Table: minimum optical phonon frequency, formation energy, density and minimum direct gap of crystals of three elements

Below: minimum optical phonon frequency, formation energy, density and minimum direct gap for 6 crystals of three elements, as calculated with rVV10 in the unnamed plane-wave code.

| crystal | min. optical phonon at Γ (cm⁻¹) | formation energy (eV/atom) | density (g/cm³) | minimum direct gap (eV) |
|---|---|---|---|---|
| Sc2CCl2 (P-3m1) | 122.78 | -1.731 | 3.140 | 1.1 |
| ZnSn3O4 (P4mm) | 29.29 | -1.348 | 5.566 | 1.6 |
| ZrPt3S8 (P-3m1) | -109.83 | -0.704 | 6.325 | 0.7 |
| BiTeI (P6_3mc) | 19.33 | -0.528 | 6.542 | 1.1 |
| AsTeS2 (P1) | 41.42 | -0.104 | 3.884 | 0.6 |
| AlB5P6 (P-62m) | -118.28 | 0.030 | 2.045 | 0.7 |

The table showed a tendency for the minimum direct gap to be smaller in crystals whose formation energy was higher. One case ran the other way: ZnSn3O4, with the higher formation energy (-1.348 eV/atom against -1.731 eV/atom for Sc2CCl2), had a minimum direct gap of 1.6 eV, larger than the 1.1 eV of Sc2CCl2. ZnSn3O4 came out with the largest minimum direct gap (1.6 eV), while AsTeS2 had the smallest minimum direct gap (0.6 eV). The phonon table listed an imaginary mode as a negative frequency. Such a mode meant that the structure was not stable in this form.